The table below gives the distance to the site's neighbours and change in volume per atom of 13 point defects in crystals that contain molybdenum, all calculated with r2SCAN in the unnamed code.

```
crystal   crystal structure                      defect  mean distance to neighbours (Å)  change in volume (%)
WMoO6                P4/nmm   N-doped, cell of 32 atoms                            1.714                 0.544
WMoC2                  Pmm2                    12.5% Nb                            2.238                 0.696
TaMoC2                P-6m2                      25% Nb                            2.274                 0.097
MoN                P6_3/mmc  Pt-doped, cell of 32 atoms                            2.341                 1.499
TaMoN                P4/nmm                    6.25% As                            2.423                 2.666
TaV4Mo                F-43m  Fe-doped, cell of 24 atoms                            2.433                −1.056
InMo3Se3             P6_3/m                    16.7% Cl                            2.650                −0.089
Al5Mo                P6_322                      25% Mn                            2.728                −1.663
Mo3Se4                  R-3                    3.12% Te                            2.739                 0.381
Nb3Mo13               Pm-3m  Ti-doped, cell of 32 atoms                            2.764                 0.139
PtMo3                 Pm-3n  Pd-doped, cell of 32 atoms                            2.780                −0.101
Mo                      bcc  Cd-doped, cell of 32 atoms                            2.810                 0.595
Al8Mo3                 C2/m  In-doped, cell of 33 atoms                            2.825                 1.345
```

The change in volume per atom ranges from −1.663 % for Al5Mo with 25% Mn up to 2.666 % for TaMoN with 6.25% As. Comparing distance to the site's neighbours with change in volume per atom across these crystals, I find no recognisable pattern.